# Young's modulus, elastic constant C44 and minimum direct gap of crystals of three elements

Here are 10 crystals of three elements. The columns show Young's modulus, elastic constant C44 and minimum direct gap. These are calculated values. The method is LDA, and the program is VASP. The atomic mass column needs no calculation. The formula fixes it.

| crystal | structure | Young's modulus (GPa) | mean atomic mass (u) | C44 (GPa) | minimum direct gap (eV) |
|---|---|---|---|---|---|
| Na2Ca3Te4 | P-43m | 14.0 | 75 | 5 | 2.9 |
| Cd2SeS | R3m | 47.0 | 84 | 15 | 0.5 |
| Ca2PI | R-3m | 64.1 | 60 | 25 | 1.6 |
| Sn4SeS7 | R3m | 68.8 | 65 | 26 | 0.7 |
| NaYSe2 | R-3m | 71.6 | 67 | 27 | 2.6 |
| SrClF | P4/nmm | 79.5 | 47 | 32 | 5.5 |
| BaCa2As2 | P-3m1 | 57.8 | 73 | 32 | 1.3 |
| MgSnO3 | cubic perovskite | 197.6 | 38 | 54 | 2.1 |
| HfNF | half-Heusler | 259.9 | 70 | 60 | 4.2 |
| ScInN2 | R-3m | 295.5 | 47 | 91 | 2.7 |

The elastic constant C44 and the Young's modulus tend to rise together. A higher elastic constant C44 usually comes with a higher Young's modulus. Some crystals may not follow. An exception is BaCa2As2 compared with Sn4SeS7. Its elastic constant C44 is higher: 32 GPa versus 26 GPa. Its Young's modulus is lower: 57.8 GPa versus 68.8 GPa.